Calculated maximum gap near the Fermi level, distance to the site's neighbours and change in volume per atom of point defects in crystals that contain phosphorus

Calculated maximum gap near the Fermi level, distance to the site's neighbours and change in volume per atom are given for 8 point defects in crystals that contain phosphorus. The calculations used PBEsol and were run in Quantum ESPRESSO 7.5.

| crystal | crystal structure | defect | max. gap near the Fermi level (eV) | mean distance to neighbours (Å) | change in volume (%) |
|---|---|---|---|---|---|
| Ga3PO7 | R3m | F-doped, cell of 33 atoms | 2.9 | 1.65 | 3.243 |
| Al2Ga2As3P | Pm | 16.7% Si | 0.5 | 2.41 | -0.257 |
| GaP | zinc blende | 25% Ge | 0.7 | 2.42 | 3.610 |
| Al2BAsP2 | I-4m2 | Ge-doped, cell of 30 atoms | 0.5 | 2.49 | 3.353 |
| GaIn2P3 | P3m1 | Cd-doped, cell of 36 atoms | 0.5 | 2.55 | 0.825 |
| AlP | zinc blende | 6.25% Te | 0.4 | 2.69 | 2.276 |
| BaLiP | P-62m | 11.1% Se | 0.8 | 3.20 | 0.008 |
| K4ZnAsP | R3m | Rb-doped, cell of 28 atoms | 0.9 | 3.69 | 0.714 |

The largest maximum gap near the Fermi level in the table belongs to F-doped Ga3PO7 (2.9 eV), the smallest to AlP with 6.25% Te (0.4 eV). The maximum gap near the Fermi level and the distance to the site's neighbours show no consistent trend with respect to each other here.